Below are minimum direct gaps of 7 crystals with the fluorite structure that contain fluorine. We calculated them with ABINIT at the G0W0@PBE level. All calculations start from structures relaxed with PBEsol. Mean atomic masses were not calculated. They were taken from the formulas.

```
crystal  mean atomic mass (u)  minimum direct gap (eV)
MgF2                       21                   11.053
PbF2                       82                    6.647
HgF2                       80                    2.559
CdF2                       50                    6.364
BaF2                       58                    9.800
CaF2                       26                   10.986
SrF2                       42                   10.367
```

The minimum direct gap ranges from 2.559 eV for HgF2 to 11.053 eV for MgF2. Crystals with a higher mean atomic mass mostly have a smaller minimum direct gap. Compare PbF2 (mean atomic mass 82 u, minimum direct gap 6.647 eV) with HgF2 (mean atomic mass 80 u, minimum direct gap 2.559 eV). Here the crystal with the higher mean atomic mass has the larger minimum direct gap. The minimum direct gap decreases steadily along MgF2 11.053 eV, CaF2 10.986 eV, SrF2 10.367 eV, BaF2 9.800 eV.